Calculations with PET-MAD-S 1.6 in UPET provide the minimum optical phonon frequency and shear modulus of 8 crystals of space group Cmme, which are given in the table below.

```
crystal  min. optical phonon at Γ (cm⁻¹)  shear modulus (GPa)
Cd3AsP                             −58.9                 20.0
Cu3AsP                              60.4                 27.9
NbMo                                86.4                 58.3
Cd3SbAs                            −47.5                 12.3
ZrAl4Cu                             43.4                 18.6
Cd3BiAs                            −51.7                  9.8
WMoSi4                             132.7                176.4
TiAl4Cu                             55.5                 23.4
```

Of the crystals listed, WMoSi4 has the highest minimum optical phonon frequency, 132.7 cm⁻¹, and Cd3AsP the lowest, −58.9 cm⁻¹. In general, a higher minimum optical phonon frequency goes together with a higher shear modulus. An exception is Cd3SbAs. Its minimum optical phonon frequency of −47.5 cm⁻¹ exceeds the −58.9 cm⁻¹ of Cd3AsP, but its shear modulus, 12.3 GPa, is lower than that of Cd3AsP, 20.0 GPa. The 3 crystals that contain cadmium have a mean minimum optical phonon frequency of −52.7 cm⁻¹, while the others have one of 75.7 cm⁻¹.

Negative entries in the phonon table should be read as imaginary frequencies. A structure that shows one is not stable in the form given.